### Maximum shift of a host atom and outward shift of the neighbours in a set of point defects in crystals that contain phosphorus

The following table holds calculated values. It gives the maximum shift of a host atom and outward shift of the neighbours for 16 point defects in crystals that contain phosphorus. The calculations used PBE in VASP 6.6.1.

```
crystal      crystal structure                                                                       defect  max. shift of a host atom (Å)  mean outward shift of neighbours (Å)
AlGaIn2P4                P-42m                                          In-on-Ga antisite, cell of 32 atoms                          0.144                                 0.144
Ga2In4As3P3                 Cm                                   In vacancy (site 4 of 4), cell of 23 atoms                          0.548                                −0.229
LiFeP                   P4/nmm                                          Li-on-Fe antisite, cell of 24 atoms                          0.113                                 0.113
NbPO5                   P4/nmm                                                 Nb vacancy, cell of 27 atoms                          0.255                                 0.255
In3As2P                   P3m1                   As-on-In antisite (next to 3 As and 1 P), cell of 24 atoms                          0.088                                −0.040
Al4InAs2P3                 R3m                   Al-on-P antisite (next to 3 Al and 1 In), cell of 40 atoms                          0.169                                 0.141
Al4SbP3                   Amm2                   Sb-on-Al antisite (next to 2 P and 2 Sb), cell of 32 atoms                          0.362                                 0.244
OsP2                      Pnnm                                                  P vacancy, cell of 23 atoms                          0.317                                 0.167
AlGa2As2P                 P3m1                  Al-on-As antisite (next to 3 Al and 1 Ga), cell of 24 atoms                          0.100                                 0.076
AlGaPN                     R3m                                                  P vacancy, cell of 27 atoms                          0.332                                −0.166
AlP                zinc blende                                                  P vacancy, cell of 53 atoms                          0.144                                −0.144
GaInP2                   P-4m2                                           P-on-Ga antisite, cell of 32 atoms                          0.042                                 0.020
Ga2SbP                   P-4m2                                           Ga-on-P antisite, cell of 32 atoms                          0.172                                 0.062
GaInSbP                   Pmm2  Ga-on-P antisite, −1.6% biaxial strain in the (001) plane, cell of 32 atoms                          0.145                                 0.023
AlAuPt10P2                Pmmm                           Au-on-Pt antisite (11-fold site), cell of 28 atoms                          0.107                                 0.034
Al4InP5                    R3m                                   Al vacancy (site 1 of 4), cell of 29 atoms                          0.418                                −0.074
```

The outward shift of the neighbours does not follow the maximum shift of a host atom in any clear way here. The largest maximum shift of a host atom belongs to the In vacancy in Ga2In4As3P3. The smallest maximum shift of a host atom belongs to the P-on-Ga antisite in GaInP2.